For 10 films with (100) faces that contain oxygen, the mean nearest-neighbour distance and surface energy were calculated with MACE-MPA-0 using MACE, and the results are given below.

\begin{tabular}{lrrrr}
\hline
crystal & crystal structure & film & mean nearest-neighbour distance (Å) & surface energy (J/m²) \\
\hline
SnSiO4(100) & P2\_1 & 9.3 Å & 1.70 & 0.334 \\
MgSiO3(100) & C2/m & 6.2 Å & 1.73 & 0.190 \\
VO2(100) & P4\_2/mnm & 9.2 Å & 1.86 & 0.782 \\
TaAlO4(100) & I-4m2 & 3.8 Å & 1.87 & 0.769 \\
ScHfTaO6(100) & P4\_2nm & 7.2 Å & 1.97 & 1.071 \\
ZrHfO4(100) & Cmmm & 13.8 Å & 2.04 & 0.800 \\
HfSnO4(100) & Cmmm & 10.1 Å & 2.05 & 0.947 \\
ZrO2(100) & P4\_2/nmc & 10.9 Å & 2.06 & 0.810 \\
Sr2HfTiO6(100) & I4/m & 8.4 Å & 2.06 & 1.072 \\
Sr2ZrTiO6(100) & I4/m & 8.5 Å & 2.07 & 0.954 \\
\hline
\end{tabular}

A higher surface energy generally went together with a larger mean nearest-neighbour distance. Against this tendency, the mean nearest-neighbour distance of ScHfTaO6(100) (1.97 Å) was smaller than that of ZrO2(100) (2.06 Å), even though its surface energy was higher (1.071 J/m² against 0.810 J/m²). The calculated mean nearest-neighbour distance was largest for Sr2ZrTiO6(100) (2.07 Å) and smallest for SnSiO4(100) (1.70 Å).